Table of Debye temperature and Young's modulus for crystals that contain molybdenum

Calculations with SevenNet-0 in SevenNet 0.13.0 gave the Debye temperature and Young's modulus shown below for 10 crystals that contain molybdenum. The mean atomic mass is not a calculated result. It follows from the chemical formula.

| crystal | structure | elastic Debye temperature (K) | Young's modulus (GPa) | mean atomic mass (u) |
|---|---|---|---|---|
| Ta2VMoO8 | Cm | 335.36 | 101 | 53 |
| CrNi2Mo | P4/mmm | 424.45 | 209 | 66 |
| AgPtMo2 | Pmm2 | 227.16 | 105 | 124 |
| MoSnS4 | Imma | 204.02 | 33 | 57 |
| TaWMo2P4 | Cm | 349.42 | 170 | 85 |
| CrMoC2 | P-3m1 | 550.14 | 243 | 43 |
| WMoN2 | Pmm2 | 416.90 | 248 | 77 |
| TaWMoP3 | P3m1 | 337.83 | 172 | 92 |
| CrMoSi2 | P2_1 | 311.43 | 86 | 51 |
| TiMoN | R3m | 576.92 | 302 | 53 |

The Debye temperature ranges from 204.02 K for MoSnS4 to 576.92 K for TiMoN. The Young's modulus and the Debye temperature tend to rise together. Where the Young's modulus is higher, the Debye temperature is mostly higher. AgPtMo2 departs from the tendency relative to Ta2VMoO8: a higher Young's modulus (105 GPa against 101 GPa) with a lower Debye temperature (227.16 K against 335.36 K).